# Comparison of crystals of space group P3 by maximum atomic spin moment and volume per atom

We calculate maximum atomic spin moment and volume per atom for 10 crystals of space group P3 with PBE+U, using VASP 6.6.1, and list them below. The atomic mass column needs no calculation. Each value derives from the formula.

| crystal | max. spin moment of an atom (μB) | volume per atom (Å³) | mean atomic mass (u) |
|---|---|---|---|
| Gd6CdSi2Te14 | 6.9 | 31.0 | 126.02 |
| Tl14Fe2O9 | 4.2 | 23.6 | 124.68 |
| Gd6MgSi2S14 | 6.9 | 21.5 | 64.04 |
| Y2CrAg3F12 | 3.0 | 13.0 | 43.41 |
| La3Ni5SiO14 | 1.9 | 12.5 | 41.84 |
| Y3Cr5GeO14 | 3.0 | 12.4 | 35.80 |
| Na11Mn2Ag3O9 | 4.5 | 15.0 | 33.21 |
| Na14MnNiO9 | 4.5 | 14.6 | 23.18 |
| Na14MnFeO9 | 4.5 | 15.0 | 23.07 |
| Na11Li3Co2O9 | 2.6 | 13.5 | 21.42 |

Crystals with a larger maximum atomic spin moment tend to have a larger volume per atom as well. Not every pair follows the rule. The maximum atomic spin moment of Na11Mn2Ag3O9 is larger than that of Tl14Fe2O9, 4.5 μB against 4.2 μB, yet its volume per atom, 15.0 Å³, is smaller than that of Tl14Fe2O9, 23.6 Å³. Of the crystals listed, 7 contain oxygen. Their mean maximum atomic spin moment is 3.6 μB, that of the others 5.6 μB.